VASP was used with LDA to calculate density of states near the Fermi level and work function. The calculations cover 12 films with (001) faces. The table below gives the results. Before these calculations, the structures had been relaxed with PBEsol.

```
crystal	crystal structure	film	DOS within 0.2 eV of the Fermi level (states/eV per atom)	work function (eV)
V(001)	bcc	7.4 Å	1.109	4.01
AlCo(001)	P2_13	4.5 Å	0.686	4.30
Sc3Ti2As5(001)	–	14 Å, Ti at the surface	0.588	4.36
Al2Cu(001)	P2/m	19.6 Å	0.335	4.46
NiPd3(001)	C2/c	6.6 Å	1.914	5.54
Al6Ni5Pd(001)	C2/m	18.4 Å	0.441	4.92
NiGe(001)	Pnma	11.5 Å	0.459	4.65
Co3TeSe3(001)	–	11 Å, Te at the surface	0.881	4.84
MnSi(001)	P2_13	11.2 Å	0.800	4.58
WMo2(001)	I4/mmm	18.8 Å	0.799	4.22
CaSi(001)	Cmcm	7.7 Å	0.508	3.67
PdSe2(001)	Pa-3	12.7 Å	0.471	5.11
```

For NiPd3(001), the density of states near the Fermi level is 1.914 states/eV per atom. No other crystal in the table reaches this value. At the other end, Al2Cu(001) has the lowest density of states near the Fermi level, 0.335 states/eV per atom. Knowing the work function of a crystal in this table says little about its density of states near the Fermi level.